**Calculated Debye temperature, effective hole mass and bulk modulus for crystals that contain bromine**

Calculations with PBEsol in Quantum ESPRESSO were carried out for 12 crystals that contain bromine, and the resulting Debye temperature, effective hole mass and bulk modulus are tabulated below.

| crystal | structure | elastic Debye temperature (K) | hole mass (mₑ) | bulk modulus (GPa) |
|---|---|---|---|---|
| CsBrO3 | R3m | 188.80 | 1.86 | 18 |
| Rb4Br3Cl | Pm-3m | 145.37 | 1.37 | 14 |
| Rb3NaBr4 | Pm-3m | 148.82 | 1.24 | 15 |
| Cs2IBrO6 | Cm | 197.01 | 1.15 | 20 |
| KLiBr2 | P4/mmm | 203.56 | 1.03 | 20 |
| KSr2AsBr2 | P-6m2 | 197.54 | 0.98 | 26 |
| Cs4I3Br | Im-3m | 123.75 | 0.81 | 13 |
| KAg3Br4 | Pm-3m | 158.74 | 0.63 | 38 |
| Cu4BrCl3 | P-43m | 192.50 | 0.61 | 61 |
| LiAg3Br4 | Pm-3m | 167.43 | 0.56 | 47 |
| TlBr | rock salt | 107.30 | 0.35 | 21 |
| SrCa2AsBr3 | P4/mmm | 259.52 | 0.31 | 36 |

The largest effective hole mass in the table is found for CsBrO3 (1.86 mₑ), the smallest for SrCa2AsBr3 (0.31 mₑ). Where the effective hole mass is larger, the bulk modulus is usually lower. This does not hold for CsBrO3 and Cs4I3Br. The effective hole mass of CsBrO3 is larger, 1.86 mₑ against 0.81 mₑ, while its bulk modulus is higher, 18 GPa against 13 GPa.